Calculated band gap, Poisson's ratio and longitudinal speed of sound of crystals that contain oxygen

We calculated the band gap, Poisson's ratio and longitudinal speed of sound of 8 crystals that contain oxygen with WC in SIESTA. The table collects the results.

| crystal | structure | band gap (eV) | Poisson's ratio | longitudinal speed of sound (km/s) |
|---|---|---|---|---|
| Zn3CdO4 | Amm2 | 0.40 | 0.41 | 5.43 |
| NbAlO4 | P2/c | 3.11 | 0.30 | 8.12 |
| BaTaO3 | cubic perovskite | 0.00 | 0.28 | 6.12 |
| CaZn3O4 | Amm2 | 1.32 | 0.42 | 5.66 |
| TaNbP2O10 | P4mm | 3.08 | 0.29 | 6.93 |
| SrPb3O4 | Pm-3m | 0.00 | 0.29 | 4.14 |
| MgO | rock salt | 4.43 | 0.17 | 9.41 |
| CuO | P4_2/mmc | 0.00 | 0.45 | 5.60 |

A larger band gap mostly goes with a higher longitudinal speed of sound. Zn3CdO4 runs against this tendency: its band gap is larger than that of BaTaO3 (0.40 eV vs. 0.00 eV), but its longitudinal speed of sound is lower (5.43 km/s vs. 6.12 km/s). Among these crystals, MgO has the highest longitudinal speed of sound, at 9.41 km/s, and SrPb3O4 the lowest longitudinal speed of sound, at 4.14 km/s.